In this exercise we examine 9 crystals of space group P-62m. The table reports their static permittivity, maximum zone-centre phonon frequency without LO shift, minimum direct gap and electronic permittivity, each calculated with r2SCAN as implemented in the unnamed code.

```
crystal   static relative permittivity  max. phonon at Γ, no LO shift (cm⁻¹)  minimum direct gap (eV)  electronic relative permittivity
Ca2PH3O6                            12                                3869.9                     2.06                               3.0
Ca2H3NO6                            10                                3832.0                     3.92                               2.8
K4GeCS6                              6                                 885.5                     2.23                               3.3
ThK2F6                               8                                 445.8                     7.31                               2.3
ThRb2F6                              8                                 442.3                     7.20                               2.3
ThCs2F6                              8                                 440.7                     7.11                               2.4
CaF2                                12                                 434.3                     7.86                               2.4
SrF2                                10                                 392.0                     7.70                               2.3
BaF2                                11                                 347.8                     7.09                               2.5
```

The maximum zone-centre phonon frequency without LO shift and the minimum direct gap tend to move in opposite directions: where the maximum zone-centre phonon frequency without LO shift is higher, the minimum direct gap is mostly smaller. Consider, as a counterexample, ThK2F6 and BaF2. The maximum zone-centre phonon frequency without LO shift is 445.8 cm⁻¹ for ThK2F6 and 347.8 cm⁻¹ for BaF2, whereas the minimum direct gap is 7.31 eV and 7.09 eV, so the minimum direct gap of ThK2F6 is larger despite its higher maximum zone-centre phonon frequency without LO shift. Grouping the table, we obtain a mean maximum zone-centre phonon frequency without LO shift of 417.1 cm⁻¹ for the 6 crystals that contain fluorine and of 2862.5 cm⁻¹ for all others. The series ThK2F6 445.8 cm⁻¹, ThRb2F6 442.3 cm⁻¹, ThCs2F6 440.7 cm⁻¹ differs only in one element, taken from successive rows of the same group. Along it, the maximum zone-centre phonon frequency without LO shift decreases throughout. The highest maximum zone-centre phonon frequency without LO shift in the table belongs to Ca2PH3O6 (3869.9 cm⁻¹), the lowest to BaF2 (347.8 cm⁻¹).